I calculated the volume per atom and density of 12 crystals of space group P4/nmm with PET-OMat-S, using UPET 0.3.1, and collect the results in the table below. The mean atomic mass follows from the formula and does not depend on the calculations.

| crystal | mean atomic mass (u) | volume per atom (Å³) | density (g/cm³) |
|---|---|---|---|
| NbCr2WN2 | 68 | 11.042 | 10.24 |
| Fe2P | 48 | 11.238 | 7.03 |
| WPO5 | 42 | 12.098 | 5.78 |
| Hf2CN | 96 | 12.117 | 13.12 |
| ZrSO | 46 | 13.943 | 5.53 |
| WO3 | 58 | 14.350 | 6.71 |
| Ta2Cu3 | 111 | 14.452 | 12.70 |
| AlCoGe | 53 | 15.043 | 5.83 |
| CuAuP | 97 | 16.176 | 9.97 |
| SrAu2As2 | 126 | 22.752 | 9.22 |
| EuPd2Sn2 | 120 | 23.372 | 8.56 |
| Ag2IBr | 106 | 27.117 | 6.47 |

The calculated volume per atom is smallest for NbCr2WN2, with 11.042 Å³, and largest for Ag2IBr, with 27.117 Å³. I observe a general tendency for the mean atomic mass to be higher in crystals whose volume per atom is larger, with some exceptions. I find a departure from this tendency in ZrSO and NbCr2WN2. The volume per atom is 13.943 Å³ for ZrSO and 11.042 Å³ for NbCr2WN2, so it is larger for ZrSO, yet the mean atomic mass of ZrSO, 46 u, is lower than the 68 u of NbCr2WN2. I also find the opposite behaviour for AlCoGe and Hf2CN, where the larger volume per atom belongs to AlCoGe (15.043 Å³, compared with 12.117 Å³ for Hf2CN) but the mean atomic mass of AlCoGe, 53 u, is lower than the 96 u obtained for Hf2CN. A similar volume per atom does not imply a similar mean atomic mass here. The volume per atom of WO3 is 14.350 Å³ and that of Ta2Cu3 is 14.452 Å³, but their mean atomic masses are 58 u and 111 u. Of the crystals in the table, 3 contain tungsten. Their volume per atom averages 12.497 Å³, against 17.357 Å³ for all others.